**Crystals of space group I-4m2: calculated band gaps**

For 8 crystals of space group I-4m2, the band gaps were calculated with r2SCAN, using the unnamed code. The results are given in the table below. The mean atomic mass follows from the chemical formula alone and is not a result of the calculations.

```
crystal  band gap (eV)  mean atomic mass (u)
HgTe               0.0                   164
InSb               0.0                   118
GaSb               0.0                    96
InAs               0.0                    95
Al3SbP2            1.3                    44
Zn3SO2             1.0                    43
B3As2N             0.4                    33
B3AsN2             1.2                    23
```

The band gap broadly runs against the mean atomic mass: where the mean atomic mass is higher, the band gap is mostly smaller. One exception concerns Al3SbP2 and B3As2N. The mean atomic mass is higher for Al3SbP2 (44 u) than for B3As2N (33 u), while the band gap of Al3SbP2, at 1.3 eV, is larger than that of B3As2N, at 0.4 eV.